**Calculated linear thermal expansion coefficient at 300 K, Grüneisen parameter and transverse speed of sound for crystals of space group Imm2**

Here are 14 crystals of space group Imm2 with their linear thermal expansion coefficient at 300 K, Grüneisen parameter and transverse speed of sound. Every value comes from a PET-OMAD-S calculation in UPET 0.3.1.

| crystal | linear thermal expansion at 300 K (×10⁻⁶/K) | Grüneisen parameter at 300 K | transverse speed of sound (km/s) |
|---|---|---|---|
| AlGaInSb3 | 3.86 | 0.4 | 2.134 |
| Al2InSb3 | 4.12 | 0.5 | 2.249 |
| AlCuPt | 13.16 | 2.4 | 2.269 |
| In3AsP2 | 4.48 | 0.6 | 2.409 |
| Al2InAs3 | 4.31 | 0.5 | 2.629 |
| AlNiCu | 12.87 | 1.8 | 2.809 |
| Al3Sb2P | 3.71 | 0.5 | 2.866 |
| Ga3AsP2 | 4.83 | 0.6 | 3.045 |
| Al2InP3 | 3.52 | 0.5 | 3.328 |
| B3Sb2As | 4.38 | 0.8 | 3.576 |
| Al3AsP2 | 3.05 | 0.4 | 3.755 |
| B3SbAs2 | 4.12 | 0.7 | 3.997 |
| AlB2P3 | 4.79 | 0.9 | 5.543 |
| B3PN2 | 2.44 | 0.7 | 8.033 |

A larger Grüneisen parameter usually comes with a larger linear thermal expansion coefficient at 300 K here, with some exceptions. B3PN2 breaks this: its Grüneisen parameter is larger than that of Al2InSb3, 0.7 against 0.5, yet its linear thermal expansion coefficient at 300 K is smaller, 2.44 ×10⁻⁶/K against 4.12 ×10⁻⁶/K. B3Sb2As and Ga3AsP2 break the trend too: B3Sb2As has the larger Grüneisen parameter, 0.8 against 0.6, yet its linear thermal expansion coefficient at 300 K is smaller, 4.38 ×10⁻⁶/K against 4.83 ×10⁻⁶/K. The linear thermal expansion coefficient at 300 K spans from B3PN2, at 2.44 ×10⁻⁶/K, to AlCuPt, at 13.16 ×10⁻⁶/K.